### Band gaps across crystals of three elements

We calculated band gaps for 7 crystals of three elements with PBEsol0, using VASP. The table gives the results. The underlying structures come from a prior relaxation with PBE. Mean atomic masses follow from the chemical formulas and are not results of the calculations.

| crystal | structure | mean atomic mass (u) | band gap (eV) |
|---|---|---|---|
| CaSnO3 | cubic perovskite | 41.36 | 3.72 |
| K2CuAs | Cmcm | 54.17 | 2.33 |
| Hf2GeN4 | Pm | 69.38 | 3.11 |
| La3LuO6 | R-3 | 68.77 | 6.03 |
| HfTi2O6 | C222 | 41.14 | 6.05 |
| NaAgCl2 | P3m1 | 50.44 | 4.22 |
| Cd4Te3Se | P-43m | 113.93 | 1.88 |

In most cases, the band gap decreases as the mean atomic mass increases. One exception is La3LuO6 compared with CaSnO3: its mean atomic mass is higher (68.77 u against 41.36 u), but its band gap is larger (6.03 eV against 3.72 eV).

The mean band gap is 5.27 eV for the 3 crystals that contain oxygen and 2.88 eV for the remainder. Of the crystals listed, HfTi2O6 has the largest band gap (6.05 eV) and Cd4Te3Se the smallest band gap (1.88 eV). CaSnO3 and HfTi2O6 match closely in mean atomic mass, at 41.36 u and 41.14 u, while their band gap values, 3.72 eV and 6.05 eV, are clearly apart.